### Calculated values of maximum zone-centre phonon frequency without LO shift and mean nearest-neighbour distance, crystals of space group P4/mmm that contain oxygen

This table collects calculated maximum zone-centre phonon frequency without LO shift and mean nearest-neighbour distance for 9 crystals of space group P4/mmm that contain oxygen. The calculations used PBE and were carried out in CP2K.

```
crystal,"max. phonon at Γ, no LO shift (cm⁻¹)",mean nearest-neighbour distance (Å)
Na2TaNbO6,855,2.147
K3Ta2NbO9,811,2.170
CaTiSO2,432,2.216
CaTiSeO2,404,2.259
ZnCdO2,452,2.294
CaTiTeO2,362,2.345
ZnSnO2,167,2.381
BaCaO2,358,2.658
Ba2SrPbO,209,2.932
```

The mean nearest-neighbour distance mostly decreases as the maximum zone-centre phonon frequency without LO shift increases, with some exceptions. Compare ZnCdO2 and CaTiSO2: the maximum zone-centre phonon frequency without LO shift is 452 cm⁻¹ for ZnCdO2 and 432 cm⁻¹ for CaTiSO2, so ZnCdO2 has the higher maximum zone-centre phonon frequency without LO shift. Its mean nearest-neighbour distance is nevertheless larger, at 2.294 Å against 2.216 Å. Na2TaNbO6 shows the highest maximum zone-centre phonon frequency without LO shift in the table (855 cm⁻¹). The lowest maximum zone-centre phonon frequency without LO shift belongs to ZnSnO2 (167 cm⁻¹). Moving down the group in CaTiSO2 432 cm⁻¹, CaTiSeO2 404 cm⁻¹, CaTiTeO2 362 cm⁻¹, the maximum zone-centre phonon frequency without LO shift drops steadily.